## Table of density, mean nearest-neighbour distance and formation energy for crystals of space group Amm2 that contain silicon

This report covers 8 crystals of space group Amm2 that contain silicon. Their density, mean nearest-neighbour distance and formation energy were obtained from PET-OMAD-S calculations carried out with UPET 0.3.1. Unlike the other columns, the mean atomic mass needs no calculation. It follows from the formula.

\begin{tabular}{lrrrr}
\hline
crystal & mean atomic mass (u) & density (g/cm³) & mean nearest-neighbour distance (Å) & formation energy (eV/atom) \\
\hline
TiTaSi4 & 56.86 & 6.638 & 2.5003 & -0.545 \\
Zr2TiTaSi8 & 53.00 & 5.771 & 2.5286 & -0.651 \\
Ti2TaNbSi8 & 49.52 & 5.778 & 2.4982 & -0.578 \\
Zr2TiMoSi8 & 45.91 & 5.080 & 2.5221 & -0.612 \\
ZrTiSi4 & 41.91 & 4.606 & 2.5291 & -0.708 \\
Ca2GaSi & 44.49 & 3.050 & 2.8026 & -0.550 \\
Si5Pb3 & 95.25 & 5.960 & 2.4934 & 0.356 \\
WMoSi3Ge & 72.78 & 8.823 & 2.6035 & -0.410 \\
\hline
\end{tabular}

- A higher mean atomic mass is usually found in the crystals with a higher formation energy, although not in every case.
- The tendency does not hold for Ca2GaSi and Zr2TiTaSi8. The formation energy of Ca2GaSi is higher, -0.550 eV/atom compared with -0.651 eV/atom, but its mean atomic mass, 44.49 u, is lower than that of Zr2TiTaSi8, 53.00 u.
- Si5Pb3 has the highest formation energy in the table, at 0.356 eV/atom, and ZrTiSi4 has the lowest formation energy, at -0.708 eV/atom.